For this report, 10 crystals of space group Cmmm that contain silver were studied. Their Fermi velocity, volume per atom and density, as calculated with PBE in VASP, are shown in the table.

```
crystal  mean Fermi velocity (×10⁵ m/s)  volume per atom (Å³)  density (g/cm³)
AgRe                              5.264                16.114             15.2
TaAg                              5.595                17.854             13.4
AgMo                              5.431                16.471             10.3
AgMo3                             5.615                16.247             10.1
ZnAg3                            10.489                17.124              9.4
CoCu2Ag                           2.982                13.255              9.2
MgAg3                            11.147                18.136              8.0
AlCu2Ag                           9.843                14.211              7.7
AlAg                             10.759                17.285              6.5
Al3Ag                            11.688                16.811              4.7
```

The Fermi velocity ranges from 2.982 ×10⁵ m/s for CoCu2Ag up to 11.688 ×10⁵ m/s for Al3Ag. In most cases, a crystal with a higher Fermi velocity has a lower density. An exception is TaAg: its Fermi velocity is higher than that of CoCu2Ag (5.595 ×10⁵ m/s against 2.982 ×10⁵ m/s), yet its density is higher (13.4 g/cm³ against 9.2 g/cm³). If the table is split, the 3 crystals that contain aluminium give a mean Fermi velocity of 10.763 ×10⁵ m/s, and the remaining crystals give 6.646 ×10⁵ m/s. The volumes from PBE are usually slightly above the measured ones, so the calculated densities are slightly below them.